Computed maximum gap near the Fermi level, change in volume per atom and distance to the site's neighbours of point defects in crystals that contain nitrogen

This page collects 8 point defects in crystals that contain nitrogen together with their maximum gap near the Fermi level, change in volume per atom and distance to the site's neighbours, which we calculated with PBE using VASP.

| crystal | crystal structure | defect | max. gap near the Fermi level (eV) | change in volume (%) | mean distance to neighbours (Å) |
|---|---|---|---|---|---|
| P3N5 | Imm2 | Sn-doped, cell of 32 atoms | 2.5 | 5.90 | 2.029 |
| AlGa2N3 | P3m1 | 25% Sn | 0.6 | 4.23 | 2.205 |
| NaH2N | Fddd | C-doped, cell of 32 atoms | 1.4 | 1.97 | 1.120 |
| Sc4AlN5 | R-3m | Sn-doped, cell of 40 atoms | 0.3 | 1.72 | 2.213 |
| Sc3Al2InN6 | P3m1 | Hg-doped, cell of 36 atoms | 1.6 | 1.43 | 2.277 |
| Y2Si3N4O3 | P-42_1m | Ge-doped, cell of 48 atoms | 2.8 | 1.01 | 1.845 |
| CaCN2 | R-3m | B-doped, cell of 32 atoms | 3.4 | 0.33 | 1.338 |
| YAl2N3 | P-3m1 | Ti-doped, cell of 24 atoms | 0.3 | 0.32 | 2.136 |

The largest change in volume per atom in the table belongs to Sn-doped P3N5 (5.90 %), and the smallest to Ti-doped YAl2N3 (0.32 %). We could not find any clear connection between the change in volume per atom and the maximum gap near the Fermi level in these crystals.